### Calculated electron affinity and surface energy of films with (110) faces

Listed here are 6 films with (110) faces together with their electron affinity and surface energy, which were computed with PBE using VASP 6.6.1.

| crystal | crystal structure | film | electron affinity (eV) | surface energy (J/m²) |
|---|---|---|---|---|
| SrCa2BiP(110) | P4/mmm | 9.2 Å | 3.4 | 0.39 |
| AlP(110) | zinc blende | 7.8 Å | 4.3 | 0.88 |
| CdSe(110) | zinc blende | 8.7 Å | 4.4 | 0.26 |
| InP(110) | zinc blende | 6.3 Å | 4.5 | 0.62 |
| ZnGeAs2(110) | I-42d | 10.2 Å | 4.5 | 0.57 |
| CdS(110) | zinc blende | 14.6 Å | 4.5 | 0.35 |

No consistent pattern links the electron affinity to the surface energy among the crystals listed. Averaged over the 3 entries that contain phosphorus, the electron affinity is 4.1 eV, compared with 4.5 eV for the rest.